Scandium-doped crystals that contain oxygen: distance to the site's neighbours and change in volume per atom

This entry holds the distance to the site's neighbours and change in volume per atom of 7 scandium-doped crystals that contain oxygen, as calculated with SevenNet-l3i5+D3(BJ) in SevenNet.

| crystal | crystal structure | defect | mean distance to neighbours (Å) | change in volume (%) |
|---|---|---|---|---|
| Zr3HfO8 | Pmm2 | Sc-doped, cell of 24 atoms | 2.112 | −1.507 |
| Y2O3 | Ia-3 | Sc-doped, cell of 40 atoms | 2.172 | −1.399 |
| ZrHfO4 | P-4m2 | Sc-doped, cell of 24 atoms | 2.137 | −0.979 |
| HfZn2O4 | spinel | Sc-doped, cell of 28 atoms | 2.000 | −0.631 |
| SrSiO3 | cubic perovskite | Sc-doped, cell of 40 atoms | 2.543 | −0.534 |
| ZrO2 | P2_1/c | Sc-doped, cell of 24 atoms | 2.188 | −0.155 |
| SrHfO3 | I4/mcm | Sc-doped, cell of 40 atoms | 2.099 | 0.393 |

Sorting by distance to the site's neighbours does not bring the changes in volume per atom into any recognisable order. With distances to the site's neighbours of 2.172 Å and 2.188 Å, Sc-doped Y2O3 and Sc-doped ZrO2 are close in distance to the site's neighbours, yet the change in volume per atom is −1.399 % for Sc-doped Y2O3 and −0.155 % for Sc-doped ZrO2. The largest change in volume per atom in the table belongs to Sc-doped SrHfO3 (0.393 %), the smallest to Sc-doped Zr3HfO8 (−1.507 %).